**Calculated formation energy and elastic constant C11 for crystals that contain selenium**

These 9 crystals that contain selenium are listed with their formation energy and elastic constant C11, which we calculated with MACE-MPA-0+D3(BJ) in MACE.

```json
[
  {"crystal": "Cs5SeCl3", "structure": "P-62m", "formation energy (eV/atom)": -1.55, "C11 (GPa)": 17.42},
  {"crystal": "KNbSe3", "structure": "R3m", "formation energy (eV/atom)": -0.80, "C11 (GPa)": 52.37},
  {"crystal": "GaInTeSe", "structure": "P-3m1", "formation energy (eV/atom)": -0.38, "C11 (GPa)": 52.53},
  {"crystal": "Sc2GaInSe6", "structure": "P-3m1", "formation energy (eV/atom)": -0.91, "C11 (GPa)": 60.40},
  {"crystal": "Sc2Te2Se", "structure": "R3m", "formation energy (eV/atom)": -1.33, "C11 (GPa)": 77.29},
  {"crystal": "Sn4SeS7", "structure": "R3m", "formation energy (eV/atom)": -0.54, "C11 (GPa)": 92.74},
  {"crystal": "Hf3Se5S", "structure": "P31m", "formation energy (eV/atom)": -1.44, "C11 (GPa)": 120.54},
  {"crystal": "Hf3PtSe5S3", "structure": "P3m1", "formation energy (eV/atom)": -1.26, "C11 (GPa)": 128.31},
  {"crystal": "WSeS", "structure": "P6_3mc", "formation energy (eV/atom)": -0.76, "C11 (GPa)": 213.82}
]
```

Plot formation energy against elastic constant C11 for this set and you get a scatter without an obvious trend. The elastic constant C11 spans from Cs5SeCl3, at 17.42 GPa, to WSeS, at 213.82 GPa. The 4 crystals that contain sulfur have a mean elastic constant C11 of 138.85 GPa. For the others it is 52.00 GPa.